Calculated Poisson's ratio, volume per atom and Debye temperature for crystals of space group P4/mmm

We calculated Poisson's ratio, volume per atom and Debye temperature for 8 crystals of space group P4/mmm. The runs used PBEsol in Quantum ESPRESSO. Results are in the table. Unlike the other columns, mean atomic mass is not a calculated value. It is set by the formula.

```
crystal   Poisson's ratio  volume per atom (Å³)  mean atomic mass (u)  elastic Debye temperature (K)
K2TaNbO6           0.2388                 12.67                    45                          651.5
ScTiRu2            0.3005                 14.90                    74                          446.7
Mg4GeSn            0.2172                 23.45                    48                          359.5
Li2ICl             0.2371                 21.54                    44                          263.9
Ba2SeO             0.2596                 29.25                    92                          248.2
SrCaTe2            0.2444                 33.71                    96                          227.8
Rb2KAuO            0.2635                 31.03                    85                          164.9
KAgBr2             0.3405                 27.91                    77                          164.1
```

The trend is negative. Crystals whose volume per atom is larger usually show a lower Debye temperature. SrCaTe2 and KAgBr2 do not fit. With 33.71 Å³ against 27.91 Å³, SrCaTe2 has the larger volume per atom. Its Debye temperature, 227.8 K, is nonetheless higher than that of KAgBr2, 164.1 K. The Debye temperature of K2TaNbO6 is the highest in the set (651.5 K). The Debye temperature of KAgBr2 is the lowest (164.1 K).